**Crystals of space group P4/mmm: volume per atom, density of states near the Fermi level, formation energy and maximum zone-centre phonon frequency without LO shift**

We report the volume per atom, density of states near the Fermi level, formation energy and maximum zone-centre phonon frequency without LO shift of 8 crystals of space group P4/mmm, calculated at the HSE06 level with the unnamed code.

\begin{tabular}{lrrrr}
\hline
crystal & volume per atom (Å³) & DOS within 0.2 eV of the Fermi level (states/eV per atom) & formation energy (eV/atom) & max. phonon at Γ, no LO shift (cm⁻¹) \\
\hline
Al3Cu2Ru & 13.25 & 0.1 & -0.5278 & 407.71 \\
Al4Ni3Ru & 12.12 & 0.3 & -0.7971 & 430.03 \\
Ti2GaMo & 15.72 & 0.4 & -0.4236 & 312.36 \\
KSrZr2O6 & 14.34 & 0.4 & -2.8666 & 759.80 \\
Nb5Mo3 & 16.74 & 0.7 & -0.1214 & 259.50 \\
Ta5Mo3 & 16.95 & 0.8 & -0.1820 & 242.07 \\
La2CdCu & 27.64 & 0.9 & -0.2541 & 109.70 \\
V5Mo3 & 13.80 & 0.9 & -0.1031 & 317.50 \\
\hline
\end{tabular}

A higher density of states near the Fermi level mostly goes with a higher formation energy, though not in every case. Compared with Al3Cu2Ru, KSrZr2O6 has a higher density of states near the Fermi level (0.4 states/eV per atom versus 0.1 states/eV per atom) and yet a lower formation energy (-2.8666 eV/atom versus -0.5278 eV/atom). Likewise, La2CdCu shows a higher density of states near the Fermi level than Nb5Mo3 (0.9 states/eV per atom versus 0.7 states/eV per atom), while its formation energy (-0.2541 eV/atom) is lower than that of Nb5Mo3 (-0.1214 eV/atom). The series V5Mo3 0.9 states/eV per atom, Nb5Mo3 0.7 states/eV per atom, Ta5Mo3 0.8 states/eV per atom shows no steady rise or fall of density of states near the Fermi level down the group. Among the 4 crystals that contain molybdenum, the mean density of states near the Fermi level is 0.7 states/eV per atom. For all others it is 0.4 states/eV per atom.